Calculations with PBE, run in CP2K 2026.2, provide the density, lattice parameter c and mean nearest-neighbour distance of the 6 crystals of space group P-62m that contain phosphorus in the table below.

\begin{tabular}{lrrr}
\hline
crystal & density (g/cm³) & c (Å) & mean nearest-neighbour distance (Å) \\
\hline
CaLiP & 2.199 & 4.1452 & 2.770 \\
SrLiP & 3.051 & 4.3406 & 2.906 \\
NiPdP & 8.435 & 3.6650 & 2.350 \\
TaGaP & 9.779 & 3.4079 & 2.607 \\
Re3P2S3 & 9.848 & 2.8870 & 2.364 \\
PdPtP & 12.146 & 3.8678 & 2.396 \\
\hline
\end{tabular}

The smallest lattice parameter c belongs to Re3P2S3 (2.8870 Å), the largest lattice parameter c to SrLiP (4.3406 Å). As a rule, the lattice parameter c is larger where the mean nearest-neighbour distance is larger. The tendency does not hold for TaGaP and NiPdP. Although TaGaP has a larger mean nearest-neighbour distance (2.607 Å against 2.350 Å), its lattice parameter c is smaller than that of NiPdP (3.4079 Å against 3.6650 Å). Compared with measurements, PBE usually gives slightly larger volumes and therefore slightly lower densities.